**Change in volume per atom and maximum gap near the Fermi level of point defects in crystals that contain selenium**

This page collects change in volume per atom and maximum gap near the Fermi level for 11 point defects in crystals that contain selenium. All values come from PBEsol calculations in Quantum ESPRESSO 7.5.

| crystal | crystal structure | defect | change in volume (%) | max. gap near the Fermi level (eV) |
|---|---|---|---|---|
| Zn3CdTe2Se2 | Pm | Cl-doped, cell of 32 atoms | 1.37 | 0.46 |
| Zn3HgSe2S2 | Amm2 | 12.5% Sb | 2.07 | 0.42 |
| ZnSe | wurtzite | N-doped, cell of 36 atoms | −3.60 | 1.21 |
| CdSe | zinc blende | I-doped, cell of 32 atoms | 2.79 | 0.44 |
| Zn6SeS5 | P3m1 | Br-doped, cell of 48 atoms | 1.68 | 1.44 |
| Cd4Te3Se | R3m | 6.25% In | 1.13 | 0.23 |
| Al2CdSe4 | spinel | 12.5% As | 0.29 | 0.71 |
| MgPbSeS | R3m | 25% Cl | −0.92 | 0.22 |
| Cd3SeS2 | P3m1 | Te-doped, cell of 36 atoms | 1.17 | 0.41 |
| Pb3SeS2 | I4/mmm | I-doped, cell of 30 atoms | 2.50 | 0.24 |
| Ca2TeSe | R3m | 25% Br | 1.23 | 2.17 |

The change in volume per atom does not follow the maximum gap near the Fermi level in any clear way here. At the top of the range for maximum gap near the Fermi level stands Ca2TeSe with 25% Br with 2.17 eV. At the bottom stands MgPbSeS with 25% Cl with 0.22 eV.